Calculated effective hole masses for crystals that contain sulfur

We calculated the effective hole masses of 11 crystals that contain sulfur with PBEsol, using ABINIT. The table collects the results. Mean atomic mass is given for reference. It is determined by the formula, not computed. Some of these crystals exist only on paper, and calculations like these do not tell whether all of them can be made.

```
crystal       structure  mean atomic mass (u)  hole mass (mₑ)
ZnCd5Se4S2         P3m1                 83.95            0.23
Mg4Te3S           Pm-3m                 64.01            0.31
MgZn2Se2S         I-4m2                 57.51            0.35
Zn5SeS4             R3m                 53.41            0.39
ZnS              P6_3mc                 48.72            0.39
MgCd2S3            P3m1                 57.55            0.39
Zn2Pb2TeSe2S       P3m1                107.85            0.50
MgZnGaCuS4          I-4                 43.90            0.55
AlGa3S6              R3                 42.85            0.57
Al2CdS4          spinel                 42.09            0.64
AlGaIn2S6         P-6m2                 51.87            0.86
```

The effective hole mass ranges from 0.23 mₑ for ZnCd5Se4S2 up to 0.86 mₑ for AlGaIn2S6. Crystals with a larger effective hole mass mostly have a lower mean atomic mass.

Zn2Pb2TeSe2S and MgZn2Se2S go against this. Zn2Pb2TeSe2S has the larger effective hole mass, 0.50 mₑ to 0.35 mₑ, while its mean atomic mass of 107.85 u is higher than the 57.51 u of MgZn2Se2S. Averaged over the 3 crystals that contain aluminium, the effective hole mass is 0.69 mₑ. Over the remaining ones it is 0.39 mₑ.